The following table contains calculated values of the formation energy, density and volume per atom for 7 crystals of space group C2/m. The calculations were carried out in VASP with PBE. The mean atomic mass in the table is not a result of the calculations but follows from the formula.

| crystal | formation energy (eV/atom) | mean atomic mass (u) | density (g/cm³) | volume per atom (Å³) |
|---|---|---|---|---|
| Sn2Te2SeS | -0.2013 | 100.6 | 5.51 | 30.331 |
| AlIn2Sb2As | 0.0262 | 95.8 | 5.88 | 27.054 |
| AlInSe3 | -0.6002 | 75.7 | 5.00 | 25.155 |
| AuPd2Pt12 | -0.0042 | 183.4 | 19.41 | 15.691 |
| Sr2HfTiO6 | -3.2740 | 49.8 | 6.33 | 13.060 |
| HfTaC2 | -0.8552 | 95.9 | 13.46 | 11.824 |
| Ta2NbC3 | -0.6412 | 81.8 | 12.08 | 11.245 |

A larger volume per atom tends to go with a higher formation energy in this table. An exception is found in Sr2HfTiO6 and Ta2NbC3: Sr2HfTiO6 has the larger volume per atom of the two (13.060 Å³ against 11.245 Å³), yet its formation energy is lower than that of Ta2NbC3 (-3.2740 eV/atom against -0.6412 eV/atom). The lowest formation energy is obtained for Sr2HfTiO6, with -3.2740 eV/atom, and the highest for AlIn2Sb2As, with 0.0262 eV/atom.

Volumes calculated with PBE are usually slightly larger than measured ones, so the densities come out slightly too low.